The values in the table were not taken from experiment but calculated with LDA in CP2K: they gave the ionisation energy and band gap of 11 films with (11-20) faces. Before these calculations, the crystal structures had been relaxed with r2SCAN.

```
crystal,crystal structure,film,ionisation energy (eV),band gap (eV)
GeSn5C4(11-20),R3m,7.5 Å,4.70,0.4
Ga4CdAs4S(11-20),R3m,6.0 Å,5.28,0.6
MnZnS2(11-20),P3m1,7.7 Å,5.01,0.7
Cd5Te4S(11-20),R3m,6.8 Å,5.54,1.5
MgS2(11-20),R-3m,3.9 Å,5.75,1.5
CdPbTeSe(11-20),R3m,6.4 Å,5.14,1.5
Al2In3As5(11-20),R3m,4.2 Å,5.43,1.7
LaSeF(11-20),P6_3/mmc,6.3 Å,4.85,1.8
MgZn2Se3(11-20),P3m1,8.1 Å,5.91,2.0
MgCdS2(11-20),R3m,8.1 Å,6.37,2.2
CdHClO(11-20),P6_3mc,3.7 Å,7.79,3.4
```

In this set, the ionisation energy ranged from 4.70 eV for GeSn5C4(11-20) to 7.79 eV for CdHClO(11-20). Crystals with a larger band gap mostly had a higher ionisation energy as well, though the tendency was not strict. For LaSeF(11-20) compared with Ga4CdAs4S(11-20), the tendency was reversed. The band gap was 1.8 eV against 0.6 eV, while the ionisation energy was 4.85 eV against 5.28 eV, so LaSeF(11-20) had the larger band gap and still the lower ionisation energy. Likewise, Al2In3As5(11-20) did not follow the pattern. Its band gap was 1.7 eV, larger than the 1.5 eV of MgS2(11-20), while its ionisation energy was 5.43 eV and thus lower than the 5.75 eV found for MgS2(11-20). We split the table into the 5 crystals that contain cadmium and the others. The mean ionisation energy was 6.02 eV for the first group and 5.28 eV for the second.